**Calculation results for crystals of space group P-43m, band gaps**

Calculations with LDA in Elk gave the band gaps of 11 crystals of space group P-43m. These values are collected in the table. The geometries were not relaxed in these runs. They had been relaxed with PBEsol before. Mean atomic mass depends only on the formula. It is not a result of the calculations. LDA usually gives band gaps below the measured values.

```
crystal   band gap (eV)  mean atomic mass (u)
ZnCd3Te4          0.604                 114.1
GaIn3Sb4          0.000                 112.7
Cd4Se3S           0.428                  89.8
TaSi3Ge4          0.000                  69.5
Al4Sb3As          0.689                  68.5
GaIn3P4           0.651                  67.3
B4Sb3As           0.786                  60.4
Zn4SeS3           1.674                  54.6
B4SbAs3           0.965                  48.7
InB3N4            3.377                  25.4
AlB3N4            3.483                  14.4
```

Crystals with a higher mean atomic mass mostly have a smaller band gap. Check ZnCd3Te4 and TaSi3Ge4 for yourself. ZnCd3Te4 has the higher mean atomic mass (114.1 u, against 69.5 u for TaSi3Ge4), yet its band gap (0.604 eV) is larger than that of TaSi3Ge4 (0.000 eV).